Crystals of space group R3m: minimum direct gaps

Listed below are 12 crystals of space group R3m together with their minimum direct gaps, as calculated in Quantum ESPRESSO 7.5 at the PBE+D3(BJ) level. The geometries used here come from an earlier relaxation with PBEsol. Unlike the other columns, the mean atomic mass is fixed by the formula and was not computed.

```
crystal    minimum direct gap (eV)  mean atomic mass (u)
Al4As3P                      2.039                    45
KBrO3                        3.588                    33
Ga3In2P5                     0.868                    59
MgZnO2                       1.774                    30
KClO3                        5.057                    25
SiC                          2.955                    20
GaInN2                       0.272                    53
Zn3AlInO6                    0.386                    39
KIO3                         2.196                    43
Al2In3P5                     1.244                    55
AlIn3N4                      0.167                    53
CdHgS2                       0.163                    94
```

As a general trend, a crystal with a larger minimum direct gap tends to have a lower mean atomic mass. One case running against this is Ga3In2P5, whose minimum direct gap (0.868 eV) exceeds that of AlIn3N4 (0.167 eV) while its mean atomic mass (59 u) is higher than that of AlIn3N4 (53 u). Another counter-example is given by Al4As3P and Zn3AlInO6. Although Al4As3P has a larger minimum direct gap (2.039 eV, against 0.386 eV for Zn3AlInO6), its mean atomic mass of 45 u is higher than the 39 u found for Zn3AlInO6. Of the crystals in the table, 3 contain potassium. Their minimum direct gap averages 3.614 eV, against 1.096 eV for the others. For the minimum direct gap, the extremes are KClO3 (5.057 eV) and CdHgS2 (0.163 eV), the former being the largest and the latter the smallest.